Change in volume per atom and substitution energy across a set of point defects in crystals that contain germanium

The table below lists the change in volume per atom and substitution energy of 9 point defects in crystals that contain germanium, all calculated with r2SCAN+SOC in the unnamed plane-wave code.

```
crystal,crystal structure,defect,change in volume (%),substitution energy (eV)
Ti5Ge3N,P6_3/mcm,"C-doped, cell of 36 atoms",0.436,1.8
V3Ge,Pm-3n,"Sn-doped, cell of 32 atoms",1.645,1.2
Zn2GeSnN4,Pc,"Ga-doped, cell of 32 atoms",0.221,1.2
ZnCu2GeSe4,I-42m,"Ga-doped, cell of 32 atoms",1.066,0.7
Sc5Ge3,P6_3/mcm,"Hf-doped, cell of 32 atoms",-0.284,0.5
Hf4Co7Ge6,Im-3m,"Zr-doped, cell of 34 atoms",0.233,-0.1
Ti6SiGe2,P-62m,"As-doped, cell of 54 atoms",0.073,-0.7
CdCu2GeS4,Pmn2_1,"Ga-doped, cell of 32 atoms",0.092,-0.8
Cu2HgGeS4,Pmn2_1,"Ga-doped, cell of 32 atoms",0.033,-0.9
```

Sorting the crystals by substitution energy reveals a general tendency for the change in volume per atom to be larger where the substitution energy is higher. The trend does not hold for every pair. For Hf-doped Sc5Ge3 the substitution energy is 0.5 eV, higher than the -0.8 eV of Ga-doped CdCu2GeS4, but the change in volume per atom of Hf-doped Sc5Ge3 is -0.284 %, which is smaller than the 0.092 % found for Ga-doped CdCu2GeS4. At 1.8 eV, the substitution energy of C-doped Ti5Ge3N is highest among these crystals, and at -0.9 eV, that of Ga-doped Cu2HgGeS4 is lowest. Taking the 3 crystals that contain copper as one group, their mean substitution energy comes to -0.3 eV, against 0.7 eV for all other crystals in the table.